Entries: 8 carbon vacancies in crystals that contain carbon. Columns: maximum shift of a host atom, defect formation energy and outward shift of the neighbours, as calculated with PBEsol in VASP.

| crystal | crystal structure | defect | max. shift of a host atom (Å) | defect formation energy (eV) | mean outward shift of neighbours (Å) |
|---|---|---|---|---|---|
| W4MoC5 | Cm | C vacancy (site 4 of 5), cell of 29 atoms | 0.04 | 2.751 | 0.018 |
| ZrHf4C5 | R-3m | C vacancy (site 2 of 3), cell of 29 atoms | 0.10 | 1.032 | 0.098 |
| HfC | zinc blende | C vacancy, cell of 31 atoms | 0.04 | 1.010 | -0.022 |
| SiC | zinc blende | C vacancy, cell of 53 atoms | 0.02 | 4.282 | 0.023 |
| Si4SnC5 | R3m | C vacancy (site 2 of 5), cell of 39 atoms | 0.12 | -0.063 | -0.058 |
| Si4Ge3Sn2C3 | P3m1 | C vacancy (site 2 of 3), cell of 35 atoms | 0.81 | -0.097 | -0.809 |
| WSiC2 | R3m | C vacancy (3-fold site), cell of 27 atoms | 0.49 | 1.174 | -0.185 |
| TiSi4C5 | R3m | C vacancy (site 3 of 5), cell of 39 atoms | 0.21 | 2.171 | -0.040 |

Crystals with a larger maximum shift of a host atom mostly have a smaller outward shift of the neighbours. Not every pair follows this. For the C vacancy in ZrHf4C5 the maximum shift of a host atom is 0.10 Å, for the C vacancy in W4MoC5 it is 0.04 Å, yet the outward shift of the neighbours of the C vacancy in ZrHf4C5, at 0.098 Å, is larger than the 0.018 Å of the C vacancy in W4MoC5. Crystals that contain silicon, 5 in all, show a mean outward shift of the neighbours of -0.214 Å. For the others the mean is 0.031 Å.

Neutral defects only, with the pure elements as the source and sink of atoms.